## Calculated density of states near the Fermi level and work function for films with (100) faces

The following table holds calculated values of the density of states near the Fermi level and work function for 9 films with (100) faces. The calculations were done with PBE+rVV10L in VASP. All structures used here had first been relaxed with PBEsol.

| crystal | crystal structure | film | DOS within 0.2 eV of the Fermi level (states/eV per atom) | work function (eV) |
|---|---|---|---|---|
| HfCoNiSi2(100) | I-4m2 | 7.4 Å | 0.767 | 4.53 |
| CaZnNiP2(100) | I-4m2 | 5.8 Å | 0.452 | 4.19 |
| ZrCuSiP(100) | P4/nmm | 3.6 Å | 0.413 | 4.66 |
| Fe3NiRu(100) | – | 12 Å, Ru at the surface | 1.393 | 4.81 |
| TiNi4Si2Ge(100) | – | 9 Å, Ti at the surface | 0.509 | 3.81 |
| Ni4PdSi2Ge(100) | – | 9 Å, Pd at the surface | 0.500 | 4.86 |
| TaNb(100) | – | 10 Å, Nb at the surface | 0.892 | 3.79 |
| Cu2AuSn(100) | Ama2 | 4.3 Å | 0.401 | 4.55 |
| TiGe2(100) | Fddd | 5.0 Å | 0.735 | 4.02 |

No clear tendency is found when the density of states near the Fermi level is compared with the work function in this set. The work function ranges from 3.79 eV for TaNb(100) to 4.86 eV for Ni4PdSi2Ge(100).